The table lists Poisson's ratio and volume per atom for 13 crystals of the Cu3Au type that contain copper. All values were calculated with MACE-MPA-0 in MACE.

```
crystal  Poisson's ratio  volume per atom (Å³)
Co3Cu              0.293                11.177
Cu3Pd              0.326                12.917
FeCu3              0.336                12.218
TaCu3              0.413                13.950
MnCu3              0.339                12.702
AlCu3              0.343                12.474
Al3Cu              0.387                14.988
Cu3Ag              0.339                13.578
Cu3Pt              0.334                12.981
Ni3Cu              0.304                11.188
CuPt3              0.346                14.700
NiCu3              0.328                11.716
CoCu3              0.323                11.716
```

A higher Poisson's ratio mostly goes with a larger volume per atom in this table. An example that breaks the trend is FeCu3, whose Poisson's ratio of 0.336 is higher than the 0.326 of Cu3Pd, but whose volume per atom of 12.218 Å³ is smaller than the 12.917 Å³ of Cu3Pd. AlCu3 and Cu3Pt also break the trend. AlCu3 has the higher Poisson's ratio (0.343 against 0.334), but its volume per atom of 12.474 Å³ is smaller than the 12.981 Å³ of Cu3Pt. Poisson's ratio ranges from 0.293 for Co3Cu to 0.413 for TaCu3.